We look at 8 point defects in crystals that contain potassium in this table. The columns hold the maximum atomic spin moment and maximum gap near the Fermi level. Every value was calculated with the unnamed plane-wave code using HSEsol. Before these calculations, each structure was relaxed with r2SCAN.

\begin{tabular}{lrrrr}
\hline
crystal & crystal structure & defect & max. spin moment of an atom (μB) & max. gap near the Fermi level (eV) \\
\hline
K3NaSe2O8 & P-3m1 & Nb-doped, cell of 42 atoms & 0.55 & 5.074 \\
K2CO3 & C2/c & 25\% B & 0.23 & 3.930 \\
K2MgZnF6 & Fm-3m & 25\% Tl & 0.22 & 3.387 \\
K2WO4 & C2/m & W vacancy, cell of 27 atoms & 1.46 & 3.308 \\
KCrO2 & C2/m & H interstitial, cell of 33 atoms & 2.69 & 2.780 \\
KNiF3 & cubic perovskite & Ni vacancy, cell of 39 atoms & 1.75 & 2.716 \\
Rb3KH2F2 & I4/mmm & F vacancy, cell of 31 atoms & 0.02 & 2.580 \\
KNaSe & half-Heusler & Sb-doped, cell of 24 atoms & 0.49 & 1.419 \\
\hline
\end{tabular}

For the H interstitial in KCrO2 the maximum atomic spin moment is 2.69 μB. No crystal in the table goes above that. For the F vacancy in Rb3KH2F2 it is 0.02 μB, and none goes below. Now compare maximum gap near the Fermi level and maximum atomic spin moment. In this table there is no clear relation between them.